For 9 crystals of space group C2/m, the density of states near the Fermi level, formation energy and mean nearest-neighbour distance were computed with LDA, using VASP 6.6.1. The results are given in the table.

```
crystal  DOS within 0.2 eV of the Fermi level (states/eV per atom)  formation energy (eV/atom)  mean nearest-neighbour distance (Å)
Al5Co2                                                         0.4                      −0.385                                 2.45
Zr4ZnPt                                                        0.7                      −0.463                                 2.84
HfTi2                                                          1.1                       0.033                                 2.81
TiWSi4                                                         0.3                      −0.484                                 2.61
Mn2Fe3                                                         1.6                      −0.076                                 2.38
TiNbAl6                                                        0.3                      −0.432                                 2.67
Hf2Ta3                                                         1.3                       0.088                                 2.82
Ti4ZnPt                                                        0.9                      −0.448                                 2.67
TaNbAl6                                                        0.1                      −0.389                                 2.69
```

The mean nearest-neighbour distance ranges from 2.38 Å for Mn2Fe3 to 2.84 Å for Zr4ZnPt. In this table there is no clear relation between the formation energy and the mean nearest-neighbour distance.